This table lists the Debye temperature, volume per atom and Poisson's ratio of 7 crystals of two elements. All values were calculated with PET-MAD-S 1.6 in UPET.

```
crystal,structure,elastic Debye temperature (K),volume per atom (Å³),Poisson's ratio
Au2S,Pn-3m,87.8,24.8,0.462
Hf6Ta,I4/mmm,188.8,21.8,0.323
InAg5,R32,209.5,18.1,0.344
TaAs,I4_1md,349.9,17.3,0.246
Si7C,P-43m,659.3,17.2,0.240
TaW,Cmmm,257.9,16.9,0.336
NbMo3,R-3m,383.7,16.2,0.289
```

Of all crystals here, Si7C has the highest Debye temperature: 659.3 K. Au2S has the lowest Debye temperature: 87.8 K. Compare the Poisson's ratio with the Debye temperature. On the whole, a higher Poisson's ratio comes with a lower Debye temperature. InAg5 and Hf6Ta break the pattern. InAg5 has the higher Poisson's ratio, at 0.344 against 0.323. Its Debye temperature, 209.5 K, is higher than the 188.8 K of Hf6Ta.